**Calculated minimum direct gap, effective electron mass and lattice parameter a in crystals of space group P-3m1**

Calculations with revTPSS in VASP 6.6.1 gave minimum direct gap, effective electron mass and lattice parameter a for 13 crystals of space group P-3m1. The table collects the results.

| crystal | minimum direct gap (eV) | electron mass (mₑ) | a (Å) |
|---|---|---|---|
| AlGaCu2O4 | 2.089 | 0.5 | 2.9070 |
| LaAl2BiO6 | 2.530 | 0.4 | 3.6416 |
| LaScAl2O6 | 3.929 | 0.4 | 3.4684 |
| LaYAl2O6 | 3.692 | 0.4 | 3.5965 |
| LaLuAl2O6 | 3.751 | 0.4 | 3.5184 |
| CaZn2P2 | 1.164 | 0.3 | 3.9986 |
| Mg3As2 | 1.149 | 0.3 | 4.2751 |
| Mg2ZnO3 | 3.159 | 0.3 | 3.0028 |
| As2O3 | 1.562 | 0.3 | 3.5549 |
| Mg3SO2 | 0.504 | 0.3 | 3.2321 |
| Bi2O3 | 1.503 | 0.3 | 3.8826 |
| CaZn2As2 | 0.610 | 0.2 | 4.1285 |
| CaZn2N2 | 0.645 | 0.1 | 3.4480 |

The minimum direct gap is largest for LaScAl2O6 (3.929 eV). It is smallest for Mg3SO2 (0.504 eV). A larger minimum direct gap mostly goes with a larger effective electron mass. This is a tendency, not a strict rule. Compare LaScAl2O6 with AlGaCu2O4. The minimum direct gap of LaScAl2O6 is larger: 3.929 eV against 2.089 eV. The effective electron mass of LaScAl2O6 is smaller: 0.4 mₑ against 0.5 mₑ. The mean minimum direct gap is 3.475 eV for crystals that contain lanthanum. There are 4 of them. The remaining crystals average 1.376 eV.